### Calculated density of states near the Fermi level, lattice parameter a and Fermi velocity of crystals of the CsCl type that contain niobium

We calculated the density of states near the Fermi level, lattice parameter a and Fermi velocity of 6 crystals of the CsCl type that contain niobium with PBE, using VASP 6.6.1. The results are given in the table. Unlike the other columns, the mean atomic mass comes from the formula, not from the calculations.

| crystal | DOS within 0.2 eV of the Fermi level (states/eV per atom) | a (Å) | mean atomic mass (u) | mean Fermi velocity (×10⁵ m/s) |
|---|---|---|---|---|
| NbW | 0.62 | 3.24 | 138.37 | 7.748 |
| NbCo | 0.67 | 3.08 | 75.92 | 3.853 |
| NbAg | 0.86 | 3.31 | 100.39 | 3.511 |
| MgNb | 1.15 | 3.35 | 58.61 | 3.330 |
| TaNb | 1.50 | 3.31 | 136.93 | 5.262 |
| HfNb | 1.98 | 3.41 | 135.70 | 4.122 |

- Of all entries, HfNb has the largest lattice parameter a (3.41 Å). NbCo has the smallest (3.08 Å).
- The lattice parameter a tends to be larger in crystals whose density of states near the Fermi level is higher.
- An exception is NbCo. Its density of states near the Fermi level is higher than that of NbW (0.67 states/eV per atom against 0.62 states/eV per atom), but its lattice parameter a is smaller: 3.08 Å against 3.24 Å.